Crystals with the cubic Laves structure compared by densities of states near the Fermi level

For 12 crystals with the cubic Laves structure, the table gives densities of states near the Fermi level. Everything in it was computed with LDA in FLEUR. Structural relaxation was done separately, with PBEsol, before any of these values were calculated. The mean atomic mass is taken from the formula, not from any of the calculations.

\begin{tabular}{lrr}
\hline
crystal & mean atomic mass (u) & DOS within 0.2 eV of the Fermi level (states/eV per atom) \\
\hline
SrIr2 & 157.4 & 1.014 \\
LuFe2 & 95.6 & 0.880 \\
SrPt2 & 159.3 & 0.695 \\
LaAl2 & 64.3 & 0.637 \\
LuNi2 & 97.5 & 0.621 \\
YAl2 & 47.6 & 0.603 \\
LuAl2 & 76.3 & 0.597 \\
LuRh2 & 126.9 & 0.577 \\
BaPt2 & 175.8 & 0.542 \\
SrPd2 & 100.2 & 0.485 \\
MgCu2 & 50.5 & 0.405 \\
Au2Bi & 201.0 & 0.225 \\
\hline
\end{tabular}

Of all the crystals listed, SrIr2 has the highest density of states near the Fermi level and Au2Bi the lowest density of states near the Fermi level: 1.014 states/eV per atom and 0.225 states/eV per atom, respectively. There's no clear trend linking the mean atomic mass to the density of states near the Fermi level among these crystals.